## Crystals of space group P3m1: mean nearest-neighbour distance, minimum optical phonon frequency, minimum direct gap and formation energy

Calculated mean nearest-neighbour distance, minimum optical phonon frequency, minimum direct gap and formation energy are tabulated for 8 crystals of space group P3m1. Calculations were done with PBEsol in the unnamed plane-wave code.

| crystal | mean nearest-neighbour distance (Å) | min. optical phonon at Γ (cm⁻¹) | minimum direct gap (eV) | formation energy (eV/atom) |
|---|---|---|---|---|
| In4AsP3 | 2.56 | 38 | 0.28 | -0.1947 |
| ZnGeO2 | 1.98 | -37 | 0.51 | -1.0629 |
| TiCdN2 | 2.08 | 42 | 0.68 | -0.6538 |
| ScAl2Ga3As6 | 2.47 | 17 | 0.87 | -0.4100 |
| YGaP2 | 2.45 | 37 | 1.10 | -0.5634 |
| MgZrSeC | 2.20 | 98 | 1.13 | -0.1620 |
| ScAl2Ga3P6 | 2.38 | 20 | 1.55 | -0.5184 |
| Si3CO8 | 1.50 | -206 | 5.10 | -2.2430 |

The minimum optical phonon frequency ranges from -206 cm⁻¹ for Si3CO8 to 98 cm⁻¹ for MgZrSeC. A higher formation energy mostly goes with a higher minimum optical phonon frequency here. The trend is not followed by ScAl2Ga3As6 and TiCdN2. The formation energy of ScAl2Ga3As6 is higher (-0.4100 eV/atom, against -0.6538 eV/atom for TiCdN2), while the minimum optical phonon frequency of ScAl2Ga3As6, at 17 cm⁻¹, is lower than the 42 cm⁻¹ of TiCdN2.

Negative frequencies in the table denote imaginary modes. They indicate that the structure is not stable in this form.